Mean nearest-neighbour distance and minimum direct gap of crystals of space group P4/mmm

For 13 crystals of space group P4/mmm, the mean nearest-neighbour distance and minimum direct gap were calculated with PBE+U using SIESTA. The results are given in the table. Unlike the other columns, the mean atomic mass was derived from the formula.

```
crystal     mean atomic mass (u)  mean nearest-neighbour distance (Å)  minimum direct gap (eV)
Ti2SnPb3O9                  65.3                                 2.16                    2.135
SrCaZr2O6                   40.6                                 2.24                    3.581
Ti2Ge3SnO9                  38.4                                 2.11                    2.017
Cs2CuSbF6                   56.5                                 2.38                    0.330
Ba3HfTi2O9                  55.3                                 2.19                    2.220
Ba2ZrTiO6                   51.0                                 2.22                    2.450
Cs2CaV4O12                  36.9                                 1.91                    2.618
Cs2CuBiF6                   65.2                                 2.42                    0.493
Sr3HfTi2O9                  45.4                                 2.15                    2.572
Ba2HfPbO6                   75.6                                 2.29                    0.954
Sr3Ti2PbO9                  47.3                                 2.16                    0.992
SrCaTi2O6                   31.9                                 2.12                    2.524
Sr2HfTiO6                   49.8                                 2.16                    2.467
```

For most pairs of crystals in the table, the one with the larger minimum direct gap has the lower mean atomic mass. An exception is Sr2HfTiO6: its minimum direct gap is larger than that of Ti2Ge3SnO9 (2.467 eV against 2.017 eV), yet its mean atomic mass is higher (49.8 u against 38.4 u). Averaged over the 3 crystals that contain calcium, the minimum direct gap is 2.908 eV, while the other crystals give a mean of 1.663 eV. The largest minimum direct gap in the table is found for SrCaZr2O6, with 3.581 eV. The smallest minimum direct gap is that of Cs2CuSbF6, with 0.330 eV. The calculations give no information on the synthesizability of all of these crystals. Several exist only as computed structures.